### Calculated work function and maximum atomic spin moment of films that contain chromium

The table lists the work function and maximum atomic spin moment of 8 films that contain chromium. All values come from calculations with r2SCAN in the unnamed code. The calculations use crystal structures relaxed beforehand with another method, PBEsol.

```
crystal,crystal structure,film,work function (eV),max. spin moment of an atom (μB)
Mn2CrFePd2Si2(110),–,"8 Å, Cr at the surface",4.447,4.03
MnCrNiPd(110),–,"8 Å, Cr at the surface",4.369,3.74
CrTe(11-20),NiAs type,4.0 Å,4.330,3.69
CrCoSi2(001),P2_1,9.0 Å,3.930,2.95
Ti3Cr2N5(100),C2/m,17.0 Å,3.745,2.06
Li10V3Cr2Al5O20(100),–,"10 Å, Cr at the surface",3.576,2.63
Nb4CrN5(110),I4/mmm,8.6 Å,3.016,2.54
ZrTi3CrN5(110),I4mm,8.6 Å,2.719,2.68
```

In most pairs of crystals, the one with the larger work function also has the larger maximum atomic spin moment. Against the trend, the maximum atomic spin moment of Ti3Cr2N5(100) is smaller than that of ZrTi3CrN5(110), 2.06 μB against 2.68 μB, although its work function is larger, 3.745 eV against 2.719 eV. Among the crystals that contain nitrogen, 3 in number, the work function averages 3.160 eV. Among the rest it averages 4.130 eV.